### Computed c-axis thermal expansion coefficient at 300 K, volume per atom and minimum optical phonon frequency of crystals of two elements

The values in this table are c-axis thermal expansion coefficient at 300 K, volume per atom and minimum optical phonon frequency for 12 crystals of two elements, calculated in VASP at the PBEsol level.

| crystal | structure | c-axis thermal expansion coefficient at 300 K (×10⁻⁶/K) | volume per atom (Å³) | min. optical phonon at Γ (cm⁻¹) |
|---|---|---|---|---|
| CdS | NiAs type | 21.60 | 20.084 | 59 |
| YN | P6_3/mmc | 9.30 | 16.747 | 120 |
| CuSn | NiAs type | 15.72 | 18.547 | 115 |
| LuAg2 | I4/mmm | 14.63 | 19.531 | 119 |
| Hg2Ir | P4/mmm | 6.82 | 21.146 | 69 |
| PdSb | NiAs type | 11.03 | 20.158 | 85 |
| CdSe | NiAs type | 25.01 | 22.713 | 60 |
| Ag2F | CdI2 type | 11.59 | 14.325 | 82 |
| AlRh | NiAs type | 2.95 | 13.779 | 99 |
| NiSb | NiAs type | 12.89 | 16.836 | 133 |
| K3Sb | P6_3/mmc | 27.88 | 41.925 | 37 |
| NbMo3 | P4/mmm | 5.46 | 15.800 | 170 |

Looking at the c-axis thermal expansion coefficient at 300 K, the range runs from 2.95 ×10⁻⁶/K for AlRh up to 27.88 ×10⁻⁶/K for K3Sb. In most cases, a crystal whose volume per atom is larger also has a c-axis thermal expansion coefficient at 300 K that is larger.

An example that does not fit is Hg2Ir against CuSn: 21.146 Å³ against 18.547 Å³ in volume per atom, but 6.82 ×10⁻⁶/K against 15.72 ×10⁻⁶/K in c-axis thermal expansion coefficient at 300 K, so the c-axis thermal expansion coefficient at 300 K of Hg2Ir is smaller. With volumes per atom of 20.084 Å³ and 20.158 Å³, CdS and PdSb are very close in volume per atom. Their c-axis thermal expansion coefficients at 300 K, 21.60 ×10⁻⁶/K and 11.03 ×10⁻⁶/K, are not.